For 15 crystals that contain nitrogen we compute the densities of states near the Fermi level with PBE in FLEUR. The table gives the values. We first relax all structures with PBEsol and then run the calculations on them. We take the mean atomic mass directly from the formula, not from the calculations.

```
crystal    structure  DOS within 0.2 eV of the Fermi level (states/eV per atom)  mean atomic mass (u)
HfMo2CN2      I4/mmm                                                       0.58                  68.4
Ta2NbCN2          Pm                                                       0.22                  82.5
TaNb2N3        P-3m1                                                       0.42                  68.1
Zr2TiN      P6_3/mmc                                                       0.89                  61.1
Ti4CN3          C2/m                                                       0.36                  30.7
MgZr2BrN3     P4/mmm                                                       0.18                  47.0
Hf3Ti2N5      I4/mmm                                                       0.38                  70.1
ZrHfTi2N4       P4mm                                                       0.38                  52.7
NbMoN2         P-6m2                                                       0.44                  54.2
HfSeSN2        I-4m2                                                       0.54                  63.5
Ta2NbCN2        P3m1                                                       0.40                  82.5
B2PN            R-3m                                                       0.25                  16.7
FeCoN2         P-4m2                                                       0.62                  35.7
Mn3NiN        P4/mmm                                                       0.83                  47.5
Ti2N            R-3m                                                       0.79                  36.6
```

The density of states near the Fermi level is highest for Zr2TiN, at 0.89 states/eV per atom, and lowest for MgZr2BrN3, at 0.18 states/eV per atom. For these crystals, knowing the density of states near the Fermi level tells us little about the mean atomic mass.